Point defects in crystals that contain silicon: change in volume per atom and distance to the site's neighbours

This section reports calculated change in volume per atom and distance to the site's neighbours for 11 point defects in crystals that contain silicon. All values come from PET-OMat-S calculations carried out in UPET.

| crystal | crystal structure | defect | change in volume (%) | mean distance to neighbours (Å) |
|---|---|---|---|---|
| CoSi2 | fluorite | Cd-doped, cell of 48 atoms | 3.1 | 2.62 |
| Si9Ge5 | R3m | 6.67% Bi | 1.8 | 2.67 |
| Si3N4 | P6_3/m | 8.33% Al | 1.7 | 1.84 |
| Cr3Si | Pm-3n | 12.5% Zn | 0.6 | 2.56 |
| HfNi2Si2 | I4/mmm | Zr-doped, cell of 25 atoms | 0.3 | 2.98 |
| Ge2SiN4 | Imma | Al-doped, cell of 28 atoms | -0.2 | 1.98 |
| Si3Ge | P3m1 | 2.78% P | -0.4 | 2.38 |
| Sc5Si3 | P6_3/mcm | Mn-doped, cell of 32 atoms | -0.9 | 3.21 |
| SiC | I-4m2 | 6.25% B, +1% biaxial strain in the (001) plane | -1.1 | 1.77 |
| SiSn | R-3m | 12.5% Al | -3.3 | 2.58 |
| CaSi2 | R-3m | 25% Sc | -4.7 | 2.83 |

In terms of distance to the site's neighbours, Mn-doped Sc5Si3 (3.21 Å) and SiC with 6.25% B (1.77 Å) mark the two ends of the range. Within this set, knowing the distance to the site's neighbours of a crystal says little about its change in volume per atom.